Films with (11-20) faces: surface energy, ionisation energy and band gap

All 11 films with (11-20) faces in the table were run through VASP 6.6.1 with PBEsol to obtain their surface energy, ionisation energy and band gap.

| crystal | crystal structure | film | surface energy (J/m²) | ionisation energy (eV) | band gap (eV) |
|---|---|---|---|---|---|
| BN(11-20) | wurtzite | 10.2 Å | 2.6 | 6.740 | 4.0 |
| AlGaCu2O4(11-20) | P-3m1 | 7.3 Å | 1.3 | 4.753 | 1.0 |
| CaAlInO4(11-20) | R3m | 5.1 Å | 0.9 | 5.110 | 1.7 |
| MgS(11-20) | wurtzite | 6.0 Å | 0.6 | 6.223 | 3.2 |
| In5SbP4(11-20) | R3m | 6.4 Å | 0.6 | 5.077 | 0.5 |
| AlInAs2(11-20) | R3m | 4.2 Å | 0.5 | 5.403 | 1.7 |
| AlInSbP(11-20) | R3m | 4.3 Å | 0.5 | 5.313 | 1.6 |
| Al2In3Sb4As(11-20) | R3m | 4.4 Å | 0.4 | 5.047 | 1.3 |
| MgZnSe2(11-20) | P3m1 | 4.1 Å | 0.4 | 6.251 | 2.9 |
| In2BiP(11-20) | R3m | 8.8 Å | 0.3 | 4.528 | 0.6 |
| Ge2SnS3(11-20) | P3m1 | 3.8 Å | 0.2 | 4.916 | 1.1 |

Set side by side, band gap and ionisation energy mostly move in the same direction, a larger band gap going with a higher ionisation energy. An exception is AlGaCu2O4(11-20) against In5SbP4(11-20). Its band gap is larger (1.0 eV against 0.5 eV), yet its ionisation energy is lower (4.753 eV against 5.077 eV). Among the 3 crystals that contain phosphorus, the mean band gap comes to 0.9 eV, while the others have a mean of 2.1 eV. At the top of the range sits BN(11-20), with a band gap of 4.0 eV. In5SbP4(11-20) is at the bottom with 0.5 eV.